## Computed density, minimum direct gap and formation energy of crystals of three elements

Below are r2SCAN values of density, minimum direct gap and formation energy for 8 crystals of three elements, obtained with the unnamed plane-wave code.

| crystal | density (g/cm³) | minimum direct gap (eV) | formation energy (eV/atom) |
|---|---|---|---|
| Mg2SiO4 (P-3m1) | 3.2 | 5.625 | -3.0133 |
| Si3GeO8 (P312) | 2.5 | 5.444 | -2.6772 |
| LiNbS3 (R3c) | 3.3 | 1.281 | -1.1241 |
| MgCd3Se4 (R-3m) | 6.3 | 0.619 | -0.8510 |
| CdPbTe2 (Pmc2_1) | 5.9 | 1.823 | -0.4267 |
| Ga2BP3 (Imm2) | 3.9 | 1.434 | -0.3759 |
| RbCuSe (half-Heusler) | 4.3 | 0.163 | -0.1106 |
| TlAu7O4 (C2/m) | 12.0 | 1.103 | -0.0802 |

Where the minimum direct gap is larger, the formation energy is usually lower. An exception is CdPbTe2: its minimum direct gap is larger than that of LiNbS3 (1.823 eV against 1.281 eV), yet its formation energy is higher (-0.4267 eV/atom against -1.1241 eV/atom). A further exception is Ga2BP3: its minimum direct gap is larger than that of MgCd3Se4 (1.434 eV vs. 0.619 eV), yet its formation energy is higher (-0.3759 eV/atom vs. -0.8510 eV/atom). The mean minimum direct gap is 4.057 eV for the 3 crystals that contain oxygen and 1.064 eV for all others. The minimum direct gap is largest for Mg2SiO4, at 5.625 eV, and smallest for RbCuSe, at 0.163 eV.